### Defect formation energy and outward shift of the neighbours of point defects in crystals that contain barium

The defect formation energy and outward shift of the neighbours shown here for 11 point defects in crystals that contain barium are calculated values. SevenNet was used, with SevenNet-l3i5 as the method.

<table>
<tr><th>crystal</th><th>crystal structure</th><th>defect</th><th>defect formation energy (eV)</th><th>mean outward shift of neighbours (Å)</th></tr>
<tr><td>BaAlCdSi2</td><td>P3m1</td><td>Al vacancy, cell of 29 atoms</td><td>0.4</td><td>-0.783</td></tr>
<tr><td>Ba3Zr2O7</td><td>I4/mmm</td><td>O vacancy (site 1 of 3), cell of 23 atoms</td><td>6.5</td><td>0.036</td></tr>
<tr><td>BaSrHfTiO6</td><td>F-43m</td><td>Sr-on-Ba antisite, cell of 40 atoms</td><td>-0.2</td><td>-0.033</td></tr>
<tr><td>BaZrO3</td><td>cubic perovskite</td><td>Ba-on-Zr antisite, cell of 35 atoms</td><td>9.0</td><td>0.253</td></tr>
<tr><td>RbKBa6</td><td>P-6m2</td><td>Ba vacancy (site 2 of 2), cell of 23 atoms</td><td>0.1</td><td>-0.003</td></tr>
<tr><td>BaSrCd4As4</td><td>P-3m1</td><td>Cd-on-As antisite (4-fold site), cell of 30 atoms</td><td>1.6</td><td>0.167</td></tr>
<tr><td>Ba2CuHgS4</td><td>P4/mmm</td><td>Cu vacancy, cell of 31 atoms</td><td>0.5</td><td>0.060</td></tr>
<tr><td>BaPbO3</td><td>Imma</td><td>O vacancy (5-fold site), cell of 29 atoms</td><td>1.2</td><td>0.086</td></tr>
<tr><td>BaSnO3</td><td>cubic perovskite</td><td>O vacancy, cell of 39 atoms</td><td>3.7</td><td>0.029</td></tr>
<tr><td>Ba2ZrTiO6</td><td>Fm-3m</td><td>Zr vacancy, cell of 39 atoms</td><td>14.4</td><td>0.121</td></tr>
<tr><td>Ba2ScTaO6</td><td>P4/mmm</td><td>Sc-on-Ba antisite, cell of 30 atoms</td><td>0.1</td><td>-0.056</td></tr>
</table>

When the crystals are compared by defect formation energy, those with the higher values are mostly found to have a larger outward shift of the neighbours too. This does not hold for every pair. The Al vacancy in BaAlCdSi2 has a higher defect formation energy than the Sr-on-Ba antisite in BaSrHfTiO6 (0.4 eV against -0.2 eV), but a smaller outward shift of the neighbours (-0.783 Å against -0.033 Å). For the O vacancy in Ba3Zr2O7 and the Cd-on-As antisite in BaSrCd4As4, too, the tendency does not hold. The defect formation energy of the O vacancy in Ba3Zr2O7 is higher (6.5 eV against 1.6 eV), but an outward shift of the neighbours of 0.036 Å is calculated for the O vacancy in Ba3Zr2O7, which is smaller than the 0.167 Å obtained for the Cd-on-As antisite in BaSrCd4As4. Of all crystals in the table, the Al vacancy in BaAlCdSi2 has the smallest outward shift of the neighbours (-0.783 Å) and the Ba-on-Zr antisite in BaZrO3 the largest (0.253 Å). Only neutral defects are considered, and atoms are taken to be exchanged with the pure elements in the energies given.